The table below lists the densities of states near the Fermi level of 16 crystals of space group P6_3/mmc that contain carbon, calculated at the PBEsol level with GPAW 26.7.0. Structural relaxation was carried out separately, with PBE, prior to these calculations. The mean atomic mass is derived from the formula, not from the calculations.

| crystal | DOS within 0.2 eV of the Fermi level (states/eV per atom) | mean atomic mass (u) |
|---|---|---|
| Be2GeC | 0.26 | 26 |
| V2AlC | 0.57 | 35 |
| Ti2GeC | 0.41 | 45 |
| Cr2GeC | 0.98 | 47 |
| Ti2InC | 0.31 | 56 |
| Ga2GeC | 0.22 | 56 |
| Nb2AlC | 0.41 | 56 |
| Mo2AlC | 0.52 | 58 |
| Zr2InC | 0.28 | 77 |
| HfC | 0.09 | 95 |
| TaC | 0.43 | 96 |
| Ta2GaC | 0.39 | 111 |
| Hf2InC | 0.25 | 121 |
| Hf2SnC | 0.37 | 122 |
| Ta2InC | 0.42 | 122 |
| Hf2PbC | 0.38 | 144 |

The highest density of states near the Fermi level belongs to Cr2GeC (0.98 states/eV per atom) and the lowest to HfC (0.09 states/eV per atom). The density of states near the Fermi level shows no clear dependence on the mean atomic mass in these results. The series Ti2InC 0.31 states/eV per atom, Zr2InC 0.28 states/eV per atom, Hf2InC 0.25 states/eV per atom moves one element down its group, and the density of states near the Fermi level falls throughout.